Calculations with AM05 in ABINIT 10.8.3 were carried out for 9 crystals of space group R3m, and the resulting band gaps are collected in the table. The structures used were not relaxed with the present method but had been relaxed earlier with r2SCAN. No calculation is needed for the mean atomic mass, which is fixed by the formula of each crystal.

| crystal | band gap (eV) | mean atomic mass (u) |
|---|---|---|
| AlGaAsP | 1.207 | 50.65 |
| GeC | 1.950 | 42.32 |
| TiWSiC | 0.000 | 67.95 |
| AlInAsP | 1.167 | 61.92 |
| KTaS3 | 0.552 | 63.25 |
| Al2In3As3P2 | 0.577 | 68.51 |
| ZrSiC2 | 0.000 | 35.83 |
| ZrHfAl4C5 | 0.000 | 39.79 |
| GeSiC2 | 0.349 | 31.18 |

When only the 3 crystals that contain silicon are considered, the mean band gap is 0.116 eV. The rest average 0.909 eV. No consistent tendency linking mean atomic mass to band gap can be made out from these data. Not all of these crystals are necessarily accessible in practice. Such calculations cannot show this, and some of the structures are hypothetical.